Calculated longitudinal speed of sound, volume per atom, Debye temperature and shear modulus for crystals of space group Pmm2 that contain palladium

The table lists longitudinal speed of sound, volume per atom, Debye temperature and shear modulus for 14 crystals of space group Pmm2 that contain palladium. All values were calculated at the PET-OMat-S level with UPET 0.3.1.

| crystal | longitudinal speed of sound (km/s) | volume per atom (Å³) | elastic Debye temperature (K) | shear modulus (GPa) |
|---|---|---|---|---|
| MnFeNi5Pd | 5.58 | 11.807 | 450.49 | 85.90 |
| Fe2Co2Ni3Pd | 4.93 | 11.610 | 443.90 | 85.89 |
| MnCo2Ni4Pd | 5.43 | 11.616 | 432.87 | 80.01 |
| MnFe2Ni5Pd4 | 4.97 | 12.791 | 395.70 | 74.77 |
| Co3NiPdPt | 4.79 | 12.556 | 390.07 | 88.91 |
| Co2Ni3Pd2Pt | 4.97 | 12.682 | 385.64 | 84.24 |
| MnFeNiPd | 5.09 | 13.076 | 374.86 | 61.56 |
| Fe3Ni4Pd2Pt3 | 3.88 | 13.138 | 353.35 | 82.74 |
| MnNi4PdPt2 | 4.62 | 12.966 | 346.34 | 75.24 |
| MnFePdPt | 4.60 | 14.415 | 333.07 | 70.46 |
| Fe8Co4Ni3Pd | 4.90 | 11.640 | 330.47 | 42.85 |
| Ni5PdSn2 | 4.83 | 13.556 | 321.33 | 51.05 |
| Ni3Pd3Sn2 | 4.50 | 14.841 | 276.72 | 42.03 |
| CuAuPdSn | 3.44 | 16.792 | 168.28 | 19.52 |

Shear modulus ranges from 19.52 GPa for CuAuPdSn to 88.91 GPa for Co3NiPdPt. A higher shear modulus mostly goes with a higher Debye temperature. Fe3Ni4Pd2Pt3 and MnFe2Ni5Pd4 do not follow this tendency. The shear modulus of Fe3Ni4Pd2Pt3 is higher (82.74 GPa vs. 74.77 GPa), yet its Debye temperature is lower than that of MnFe2Ni5Pd4 (353.35 K vs. 395.70 K). For the 3 entries that contain tin, the mean shear modulus is 37.53 GPa. It is 75.69 GPa for all other entries.